Using MACE-MPA-0+D3(BJ) in MACE 0.3.16, we calculated the elastic constant C11, volume per atom, minimum optical phonon frequency and shear modulus of 8 crystals of four elements, which the table below summarizes.

```
crystal      structure  C11 (GPa)  volume per atom (Å³)  min. optical phonon at Γ (cm⁻¹)  shear modulus (GPa)
In4SbAs2P         P3m1      81.99                  29.4                             29.7                   20
Zn3Cd2HgSe6       P3m1      74.35                  25.8                             17.7                   16
Zn3Hg3SeS5        P3m1      80.64                  23.1                             17.5                   18
WMo3TeS7          P3m1     253.29                  18.4                             14.1                   38
Y2GaInO6            R3     262.33                  13.0                            130.0                   60
HfZnAl2O6        P-3m1     305.93                  11.2                             57.0                   71
AlGaB2N4         P-6m2     479.09                  10.9                           −268.2                   46
ScNbSi2O8        I-4m2     367.66                  10.7                            133.2                   91
```

Values of the volume per atom lie between 10.7 Å³, for ScNbSi2O8, and 29.4 Å³, for In4SbAs2P. Where the elastic constant C11 is higher, the volume per atom is usually smaller. Compared with Zn3Cd2HgSe6, In4SbAs2P has a higher elastic constant C11 (81.99 GPa against 74.35 GPa) but a larger volume per atom (29.4 Å³ against 25.8 Å³), contrary to the trend. Separating the 3 crystals that contain oxygen from the rest gives a mean volume per atom of 11.6 Å³ for this group and 21.5 Å³ for the remainder. Negative entries in the table denote imaginary phonon frequencies, which indicate that the structure is not stable in this form.